### Calculated transverse speed of sound and bulk modulus of crystals that contain sulfur

The table gives transverse speed of sound and bulk modulus for 7 crystals that contain sulfur, calculated with PBEsol in VASP. Unlike the other columns, mean atomic mass follows from the formula alone.

| crystal | transverse speed of sound (km/s) | mean atomic mass (u) | bulk modulus (GPa) |
|---|---|---|---|
| Hg6Te3Se2S (P3m1) | 1.33 | 148.0 | 46.3 |
| Zn3HgTe2S2 (P3m1) | 1.80 | 89.5 | 54.6 |
| NdS (rock salt) | 2.56 | 88.2 | 75.1 |
| Li2CdSnS4 (I-42m) | 2.13 | 46.7 | 40.8 |
| Be3HgSe2S2 (P3m1) | 2.78 | 56.2 | 74.7 |
| SrMnSO6 (P312) | 3.82 | 30.1 | 131.2 |
| CuBSeS (I2_12_12_1) | 3.35 | 46.3 | 113.0 |

The lowest transverse speed of sound is that of Hg6Te3Se2S, 1.33 km/s. The highest is that of SrMnSO6, 3.82 km/s. On the whole, the mean atomic mass is lower where the transverse speed of sound is higher. NdS goes against this. Its transverse speed of sound is higher than that of Li2CdSnS4 (2.56 km/s against 2.13 km/s), yet its mean atomic mass is higher (88.2 u against 46.7 u). Taking the 3 crystals that contain mercury, the transverse speed of sound averages 1.97 km/s, against 2.96 km/s for the remainder.